**The density and volume per atom of crystals that contain antimony from calculation**

The following table gives 10 crystals that contain antimony together with their density and volume per atom, as obtained from PBE+D3(BJ) calculations run in Quantum ESPRESSO. The mean atomic mass was not obtained from the calculations but simply worked out from each formula.

```json
[
  {"crystal": "Al2B4SbN5 (P3m1)", "density (g/cm³)": 3.54, "mean atomic mass (u)": 24.08, "volume per atom (Å³)": 11.309},
  {"crystal": "AlBSbP (R3m)", "density (g/cm³)": 4.12, "mean atomic mass (u)": 47.63, "volume per atom (Å³)": 19.207},
  {"crystal": "Al2SbP (R-3m)", "density (g/cm³)": 4.50, "mean atomic mass (u)": 51.67, "volume per atom (Å³)": 19.067},
  {"crystal": "Sb2O3 (Pccn)", "density (g/cm³)": 5.88, "mean atomic mass (u)": 58.30, "volume per atom (Å³)": 16.462},
  {"crystal": "CuSbI2Cl2 (P3m1)", "density (g/cm³)": 5.08, "mean atomic mass (u)": 85.00, "volume per atom (Å³)": 27.770},
  {"crystal": "In3Sb2N (Immm)", "density (g/cm³)": 7.40, "mean atomic mass (u)": 100.33, "volume per atom (Å³)": 22.501},
  {"crystal": "InSb3Te3Se3 (Cm)", "density (g/cm³)": 6.41, "mean atomic mass (u)": 109.98, "volume per atom (Å³)": 28.513},
  {"crystal": "Sb2Te3 (Pnma)", "density (g/cm³)": 6.56, "mean atomic mass (u)": 125.26, "volume per atom (Å³)": 31.686},
  {"crystal": "BiSbTe2 (P3m1)", "density (g/cm³)": 7.40, "mean atomic mass (u)": 146.48, "volume per atom (Å³)": 32.881},
  {"crystal": "Bi5SbTe6 (P3m1)", "density (g/cm³)": 8.09, "mean atomic mass (u)": 161.02, "volume per atom (Å³)": 33.047}
]
```

The density is highest for Bi5SbTe6 (8.09 g/cm³) and lowest for Al2B4SbN5 (3.54 g/cm³). As a rule, though not without exceptions, the crystals whose mean atomic mass is higher also have a higher density. Sb2Te3 and In3Sb2N are an example that does not fit. Although the mean atomic mass of Sb2Te3 is higher (125.26 u, versus 100.33 u for In3Sb2N), its density is lower (6.56 g/cm³, versus 7.40 g/cm³). The lower density of Sb2Te3 compared with In3Sb2N comes from the larger space its atoms occupy, 31.686 Å³ per atom against 22.501 Å³. This is enough to overcome the heavier atoms of Sb2Te3, because density is simply mass per atom divided by volume per atom. The 3 crystals that contain aluminium have a mean density of 4.05 g/cm³, while the rest average 6.69 g/cm³.